## Results for crystals that contain carbon: bulk modulus, formation energy and elastic constant C44

Using UPET 0.3.1 with PET-MAD-S 1.6, we computed the bulk modulus, formation energy and elastic constant C44 of 10 crystals that contain carbon. The table gives the values.

| crystal | bulk modulus (GPa) | formation energy (eV/atom) | C44 (GPa) |
|---|---|---|---|
| CsTi2PC (P4mm) | 45.0 | -0.558 | 0.78 |
| RbTi2PC (P4mm) | 48.3 | -0.554 | 6.04 |
| LiIn2TlC2 (P-6m2) | 33.3 | 0.315 | 10.44 |
| Si3Ge3Sn2C2 (R3m) | 86.0 | 0.463 | 42.64 |
| SiSnC (P3m1) | 107.8 | 0.482 | 53.38 |
| TaNbC2 (P4/mmm) | 236.8 | -0.716 | 86.14 |
| Hf2NbMo2C5 (I4/mmm) | 255.8 | -0.543 | 91.92 |
| In4CN3 (Pm-3m) | 174.5 | 0.420 | 104.81 |
| Si4GeSn3C8 (R3m) | 180.8 | 0.291 | 114.80 |
| HfRuC (P-62m) | 245.0 | -0.412 | 134.78 |

In this table, the formation energy and the elastic constant C44 showed no clear relation to each other.